Crystals of space group Pnma, with calculated band gap and volume per atom

Calculations with PBE in VASP gave the band gap and volume per atom shown here. The table contains 9 crystals of space group Pnma.

| crystal | band gap (eV) | volume per atom (Å³) |
|---|---|---|
| BeS | 4.10 | 16.1 |
| Cs2ZnH4 | 3.85 | 22.1 |
| Sb2S3 | 1.31 | 26.3 |
| CdSe | 0.74 | 34.1 |
| SiO | 0.34 | 11.9 |
| Be2Se | 0.00 | 14.2 |
| Ni2Si | 0.00 | 11.0 |
| Be2S | 0.00 | 15.1 |
| BeH | 0.00 | 6.8 |

A larger volume per atom tends to go with a larger band gap. The rule does not hold for every pair. CdSe and BeS go against this tendency. CdSe has the larger volume per atom of the two (34.1 Å³ against 16.1 Å³). Yet its band gap is smaller (0.74 eV against 4.10 eV).